# Density of states near the Fermi level and volume per atom across crystals of space group P-3m1

The table lists density of states near the Fermi level and volume per atom for 9 crystals of space group P-3m1, calculated at the PBEsol level with VASP 6.6.1. Unlike the other columns, the mean atomic mass is fixed by the formula alone.

| crystal | mean atomic mass (u) | DOS within 0.2 eV of the Fermi level (states/eV per atom) | volume per atom (Å³) |
|---|---|---|---|
| Ti2VC2N | 31 | 0.30 | 9.299 |
| ZrTiN2 | 42 | 0.42 | 10.927 |
| Cr4Sn2CN | 59 | 0.88 | 12.399 |
| CoNi2Si6 | 38 | 0.18 | 12.725 |
| Ti2Co3Si4 | 43 | 0.70 | 13.634 |
| Ti4Sn2CN | 57 | 0.60 | 14.340 |
| ScTaP2 | 72 | 0.32 | 16.956 |
| Sn4BS2N | 70 | 0.37 | 18.168 |
| BaSrPt2As2 | 127 | 0.65 | 24.335 |

A larger volume per atom tends to go with a higher mean atomic mass. Counter to this, the mean atomic mass of Ti2Co3Si4 (43 u) is lower than that of Cr4Sn2CN (59 u), although Ti2Co3Si4 has the larger volume per atom (13.634 Å³ against 12.399 Å³).